Using the unnamed code with r2SCAN, band gaps were calculated for 7 crystals that contain oxygen. The table gives the results. Unlike the other columns, the mean atomic mass needs no calculation, only the formula.

```
crystal         mean atomic mass (u)  band gap (eV)
Ti3SnO8 (Cmmm)                 32.53            2.2
CoO (P6_3mc)                   37.47            0.7
B2O3 (Cmc2_1)                  13.92            9.4
MgO (Pm-3n)                    20.15            3.4
Pb3O4 (Pbam)                   97.94            1.4
SiO2 (Ia-3)                    20.03            6.6
HfO2 (rutile)                  70.16            4.5
```

Sorting by mean atomic mass puts the crystals roughly, but not strictly, in order of falling band gap. Compare HfO2 with Ti3SnO8. The mean atomic mass of HfO2 is 70.16 u, that of Ti3SnO8 32.53 u, and yet the band gap of HfO2 (4.5 eV) is larger than that of Ti3SnO8 (2.2 eV).